# Point defects in crystals that contain tantalum: density of states near the Fermi level and defect formation energy

Calculations with r2SCAN in VASP give the density of states near the Fermi level and defect formation energy of the 11 point defects in crystals that contain tantalum listed here.

| crystal | crystal structure | defect | DOS within 0.4 eV of the Fermi level (states/eV per atom) | defect formation energy (eV) |
|---|---|---|---|---|
| TaNbRu6 | C2/m | Ta vacancy, cell of 31 atoms | 1.079 | 3.8 |
| TaCo4Ir | F-43m | Ir vacancy, cell of 23 atoms | 0.963 | 3.4 |
| Ta2F | Fmmm | F interstitial, cell of 37 atoms | 0.570 | -0.9 |
| TaW5Mo2 | Pm | W vacancy (next to 1 Mo, 1 Ta and 6 W), cell of 31 atoms | 0.490 | 4.0 |
| ZrTaSi2 | R-3m | H interstitial, cell of 29 atoms | 0.453 | 0.6 |
| TiTaAl4 | Amm2 | Ta vacancy, cell of 35 atoms | 0.389 | 1.2 |
| TaNb3AsP3 | Cm | P vacancy (site 3 of 3), cell of 23 atoms | 0.361 | 4.5 |
| Ti4TaC4 | I4/m | H interstitial, cell of 37 atoms | 0.354 | -0.6 |
| HfTaN2 | P-6m2 | N vacancy, cell of 35 atoms | 0.347 | 3.3 |
| Ti2TaNbAl12 | Pmmm | Ta-on-Al antisite (site 1 of 6), cell of 32 atoms | 0.297 | 0.9 |
| Ta5NbN6 | Pmm2 | N vacancy (site 3 of 4), cell of 23 atoms | 0.237 | 5.2 |

- The defect formation energy ranges from -0.9 eV for the F interstitial in Ta2F to 5.2 eV for the N vacancy in Ta5NbN6.
- The defect formation energy does not follow the density of states near the Fermi level in any clear way for these crystals.
- Taking the 3 crystals that contain titanium as a group, their mean defect formation energy is 0.5 eV. The remaining crystals average 3.0 eV.
- Although their density of states near the Fermi level is almost identical, at 0.361 states/eV per atom for the P vacancy in TaNb3AsP3 and 0.354 states/eV per atom for the H interstitial in Ti4TaC4, the two differ clearly in defect formation energy, with 4.5 eV and -0.6 eV.

All defects considered are neutral. Their energies refer to atoms exchanged with the pure elements.